Results for crystals that contain nickel: volumes per atom

In the unnamed code, we ran r2SCAN calculations on 14 crystals that contain nickel. The table holds the resulting volumes per atom. The mean atomic mass follows from the formula of each crystal, so it is not a calculated result.

| crystal | mean atomic mass (u) | volume per atom (Å³) |
|---|---|---|
| Ni3PdSi8 (Pm-3m) | 42.3 | 13.796 |
| Zn5Cd2Ni5 (P-3m1) | 70.4 | 14.058 |
| Ni4AgSn2Sb (I4/mmm) | 87.7 | 17.146 |
| NiPdSi2 (Pmn2_1) | 55.3 | 13.412 |
| Ni2AuSn (P4_2/mmc) | 108.3 | 14.500 |
| NiC (Cmcm) | 35.4 | 8.149 |
| LiCoNiGe (F-43m) | 49.3 | 10.811 |
| Ti4Ni3PtGe4 (P-43m) | 71.1 | 15.512 |
| Ti2NiIrGe2 (Pmn2_1) | 82.0 | 14.556 |
| Co2NiRuSi8 (Pmmm) | 41.9 | 13.183 |
| InNi2BiO6 (R3) | 53.7 | 10.797 |
| Ni5GeAs (P4/mmm) | 63.0 | 11.919 |
| MnFe2Co2NiPdPt (R3m) | 80.6 | 12.921 |
| LuNi4P2 (P4_2/mnm) | 67.4 | 12.378 |

The volume per atom ranges from 8.149 Å³ for NiC to 17.146 Å³ for Ni4AgSn2Sb. Crystals with a higher mean atomic mass tend to have a larger volume per atom as well. Ni5GeAs and Ni3PdSi8 go against this tendency. The mean atomic mass is 63.0 u for Ni5GeAs and 42.3 u for Ni3PdSi8, so it is higher for Ni5GeAs, but the volume per atom of Ni5GeAs is smaller: 11.919 Å³ compared with 13.796 Å³.